Calculations with PBE, performed in GPAW 26.7.0, provide the outward shift of the neighbours, maximum shift of a host atom and defect formation energy of the 11 copper vacancies tabulated below.

\begin{tabular}{lrrrrr}
\hline
crystal & crystal structure & defect & mean outward shift of neighbours (Å) & max. shift of a host atom (Å) & defect formation energy (eV) \\
\hline
Al5Cu4Ag & C2/m & Cu vacancy (12-fold site), cell of 29 atoms & -0.054 & 0.241 & 0.63 \\
TiCu & WC type & Cu vacancy, cell of 35 atoms & -0.048 & 0.212 & 1.08 \\
CuP2 & P2\_1/c & Cu vacancy, cell of 23 atoms & -0.015 & 0.199 & 0.42 \\
CdCu2SnTe4 & I-42m & Cu vacancy, cell of 31 atoms & -0.095 & 0.121 & 0.44 \\
MgZrCu2C2 & P4/mmm & Cu vacancy, cell of 23 atoms & 0.006 & 0.094 & 1.73 \\
Al3Cu & P4/mmm & Cu vacancy, cell of 31 atoms & -0.030 & 0.094 & 0.82 \\
MgCu2SnTe4 & I-4 & Cu vacancy (site 1 of 2), cell of 31 atoms & -0.078 & 0.085 & 0.50 \\
Cu2ZnSnSe4 & I-4 & Cu vacancy (site 2 of 2), cell of 31 atoms & -0.078 & 0.082 & 0.50 \\
GaInCu2S4 & I-4 & Cu vacancy (site 1 of 2), cell of 31 atoms & -0.042 & 0.076 & 0.73 \\
AlGaCu2S4 & I-4 & Cu vacancy (site 2 of 2), +2.25\% biaxial strain in the (001) plane, cell of 31 atoms & -0.037 & 0.074 & 0.76 \\
Cu & fcc & Cu vacancy, cell of 26 atoms & -0.026 & 0.026 & 0.92 \\
\hline
\end{tabular}

The crystals the Cu vacancy in Al5Cu4Ag and the Cu vacancy in Cu mark the two ends of the range in maximum shift of a host atom, with 0.241 Å and 0.026 Å, respectively. No clear relation between maximum shift of a host atom and defect formation energy can be seen in this table. The defect energies are given for neutral defects, with atoms exchanged with the pure elements.